# Table of mean nearest-neighbour distances for crystals that contain selenium

Here we list mean nearest-neighbour distances for 20 crystals that contain selenium. The calculations used PBEsol and were run in VASP. Note on mean atomic mass: it is derived from the formula alone.

| crystal | mean atomic mass (u) | mean nearest-neighbour distance (Å) |
|---|---|---|
| Nd2SeO2 (P-3m1) | 80 | 2.4568 |
| Na2In2Se3S (Cm) | 68 | 2.7643 |
| Zn8TeSeS6 (Cm) | 58 | 2.3430 |
| Mg5CdTe5Se (Cm) | 79 | 2.7205 |
| ZnSnSeS (R3m) | 74 | 2.4790 |
| Ca3SeS2 (P-6m2) | 44 | 2.8434 |
| CaZnCdSe3 (P3m1) | 76 | 2.5662 |
| InAgTeSe (I2_12_12_1) | 107 | 2.6558 |
| Zn3HgSeS3 (R3m) | 71 | 2.3735 |
| AlInSe2 (C2/c) | 75 | 2.5890 |
| Zn6Te4SeS (C2) | 84 | 2.4784 |
| GaAgSe2 (Ama2) | 84 | 2.4447 |
| Bi3SbTe5Se (Cm) | 147 | 3.0078 |
| Zr4Te3SeS4 (Cm) | 80 | 2.6384 |
| Ca3SnSe (Pm-3m) | 64 | 2.9202 |
| ScPbSe2I (I-4m2) | 107 | 2.7659 |
| KLaTi2Se6 (P4/mmm) | 75 | 2.6593 |
| TaCu3Te3Se (R3m) | 104 | 2.4898 |
| LaTiSeO2 (P4/mmm) | 60 | 2.2669 |
| ZnSn4Se5 (I4/mmm) | 94 | 2.7310 |

Knowing the mean nearest-neighbour distance of a crystal here does not help predict its mean atomic mass. Among these crystals, the mean nearest-neighbour distance of Bi3SbTe5Se is largest, at 3.0078 Å. The mean nearest-neighbour distance of LaTiSeO2 is smallest, at 2.2669 Å.